### Calculated work function and density of states near the Fermi level of films with (10-10) faces

The table lists the work function and density of states near the Fermi level of 12 films with (10-10) faces. All values were calculated with PW91 in SIESTA. All structures had first been relaxed with PBEsol.

```
crystal         crystal structure    film  work function (eV)  DOS within 0.2 eV of the Fermi level (states/eV per atom)
VP(10-10)               NiAs type   5.4 Å               4.706                                                        1.0
NiPd(10-10)                  R-3m   4.6 Å               4.839                                                        1.6
Ti2CN(10-10)                 R-3m   4.3 Å               3.653                                                        0.5
PdSe(10-10)             NiAs type   6.6 Å               5.232                                                        0.5
Ru(10-10)                     hcp  11.6 Å               4.646                                                        1.2
HfN(10-10)              NiAs type   8.1 Å               3.135                                                        0.3
TaCrC2(10-10)                R-3m   3.6 Å               4.032                                                        0.5
ScCuSi(10-10)               P-62m  11.0 Å               2.843                                                        0.3
ZrTi2N3(10-10)              P-3m1  10.6 Å               3.507                                                        0.5
TiCrSb2(10-10)              P-3m1   7.0 Å               4.582                                                        0.6
TiGaNi(10-10)               P-62m  17.4 Å               3.897                                                        0.8
NiCu(10-10)                  R-3m   4.3 Å               4.733                                                        1.1
```

The work function ranges from 2.843 eV for ScCuSi(10-10) to 5.232 eV for PdSe(10-10). In most cases, a larger work function goes with a higher density of states near the Fermi level. The tendency fails for PdSe(10-10) and Ru(10-10). Of the two, PdSe(10-10) has the larger work function, with 5.232 eV against 4.646 eV. But the density of states near the Fermi level of PdSe(10-10) is lower: 0.5 states/eV per atom against 1.2 states/eV per atom. Ru(10-10) and TiCrSb2(10-10) have nearly the same work function, 4.646 eV and 4.582 eV. Their density of states near the Fermi level differs clearly, 1.2 states/eV per atom against 0.6 states/eV per atom.